The table lists 8 films that contain oxygen. For each, it gives the mean nearest-neighbour distance and surface energy. The values were calculated with SevenNet-0 in SevenNet.

| crystal | crystal structure | film | mean nearest-neighbour distance (Å) | surface energy (J/m²) |
|---|---|---|---|---|
| TiSiO4(010) | Cmmm | 12.7 Å | 1.8184 | 0.781 |
| AlInCu2O4(010) | C2/m | 4.6 Å | 1.8612 | 0.828 |
| TiO2(001) | rutile | 7.4 Å | 1.8754 | 1.427 |
| MoGeO4(010) | Cmmm | 6.7 Å | 1.8890 | 0.573 |
| ZrGe2O6(11-20) | P-31m | 9.8 Å | 1.8972 | 1.047 |
| ZnSnO3(001) | C2/m | 17.6 Å | 1.9795 | 0.555 |
| YTiO3(100) | Pnma | 11.4 Å | 2.0429 | 0.975 |
| Mg2ZnO3(010) | Immm | 4.3 Å | 2.1335 | 0.816 |

The surface energy was highest for TiO2(001) (1.427 J/m²) and lowest for ZnSnO3(001) (0.555 J/m²). No clear pattern connected surface energy with mean nearest-neighbour distance among these crystals.